The table covers 16 films that contain silicon. Their mean nearest-neighbour distance and surface energy were not measured but calculated, using PET-MAD-S 1.6 as implemented in UPET 0.3.1.

| crystal | crystal structure | film | mean nearest-neighbour distance (Å) | surface energy (J/m²) |
|---|---|---|---|---|
| ZnSiN2(100) | Pna2_1 | 5.2 Å | 1.715 | 1.9 |
| In2Si2O7(110) | C2/m | 10.5 Å | 1.718 | 1.0 |
| Mg2SiSnN4(100) | I-4 | 9.5 Å | 1.857 | 3.1 |
| HfCo2Si2(100) | I4/mmm | 3.7 Å | 2.272 | 2.6 |
| Co2NiSi6(100) | I4/mmm | 7.5 Å | 2.279 | 1.7 |
| Pt2Si3(0001) | P6_3/mmc | 6.1 Å | 2.407 | 1.2 |
| PdPtSi2(010) | Pmc2_1 | 18.0 Å | 2.412 | 2.0 |
| TiTaSi4(110) | F222 | 4.2 Å | 2.470 | 2.1 |
| TiPtSi2(100) | Pmn2_1 | 6.0 Å | 2.493 | 1.3 |
| TaSi2(0001) | P6_422 | 4.4 Å | 2.534 | 2.3 |
| HfPtSi2(010) | Pmc2_1 | 13.6 Å | 2.535 | 3.0 |
| HfSi(100) | Pnma | 3.4 Å | 2.538 | 2.6 |
| SrPtSi(001) | P2_13 | 9.7 Å | 2.568 | 1.2 |
| TiSi(100) | Cmmm | 10.9 Å | 2.603 | 1.7 |
| YAlSi(110) | Cmcm | 3.7 Å | 2.639 | 1.5 |
| ZnSiBi2(11-20) | R3m | 9.0 Å | 2.669 | 0.4 |

The surface energy ranged from 0.4 J/m² for ZnSiBi2(11-20) to 3.1 J/m² for Mg2SiSnN4(100). No clear connection between the mean nearest-neighbour distance and the surface energy appeared in these data. Averaged over the 3 crystals that contain hafnium, the surface energy was 2.7 J/m². For the remaining crystals the mean was 1.6 J/m².